## Change in volume per atom and substitution energy of point defects in crystals that contain hafnium

Calculated data: change in volume per atom and substitution energy of 16 point defects in crystals that contain hafnium. Method: PET-MAD-S 1.6. Program: UPET 0.3.1.

\begin{tabular}{lrrrr}
\hline
crystal & crystal structure & defect & change in volume (\%) & substitution energy (eV) \\
\hline
HfSn3O8 & P2/m & Bi-doped, cell of 24 atoms & 2.793 & 3.1 \\
HfTaB2 & P4/mmm & Si-doped, cell of 32 atoms & 2.191 & 1.1 \\
Hf5Si3 & P6\_3/mcm & Sb-doped, cell of 32 atoms & 1.505 & 0.8 \\
ZrHfC & Pmn2\_1 & Na-doped, cell of 24 atoms & 1.060 & 3.1 \\
ZrHfN2 & P4/mmm & F-doped, cell of 32 atoms & 1.047 & 0.4 \\
HfBe2 & P6/mmm & As-doped, cell of 36 atoms & 0.555 & -2.3 \\
Hf2SnC & P6\_3/mmc & In-doped, cell of 32 atoms & 0.277 & 0.1 \\
HfMoN2 & P-6m2 & Zr-doped, cell of 36 atoms & 0.258 & 0.0 \\
Zr3HfCN3 & P3m1 & F-doped, cell of 32 atoms & 0.188 & -3.0 \\
HfTiCN & R3m & Na-doped, cell of 28 atoms & 0.082 & 4.2 \\
HfTa2C3 & Immm & Nb-doped, cell of 30 atoms & 0.046 & 0.0 \\
Hf2Al3Cu & R-3m & Zn-doped, cell of 24 atoms & -0.245 & 0.5 \\
Hf2TlC & P6\_3/mmc & N-doped, cell of 32 atoms & -0.517 & -1.4 \\
Hf2S & P6\_3/mmc & Ta-doped, cell of 24 atoms & -1.128 & 0.9 \\
ZrHfN & Pmn2\_1 & Ta-doped, cell of 24 atoms & -1.338 & 0.6 \\
HfC & rock salt & V-doped, cell of 32 atoms & -1.806 & 1.7 \\
\hline
\end{tabular}

Change in volume per atom ranges from -1.806 % for V-doped HfC to 2.793 % for Bi-doped HfSn3O8. Change in volume per atom says little about substitution energy in this set. No clear pattern shows. Neutral defects only. Atoms added or removed come from or go to the pure elements.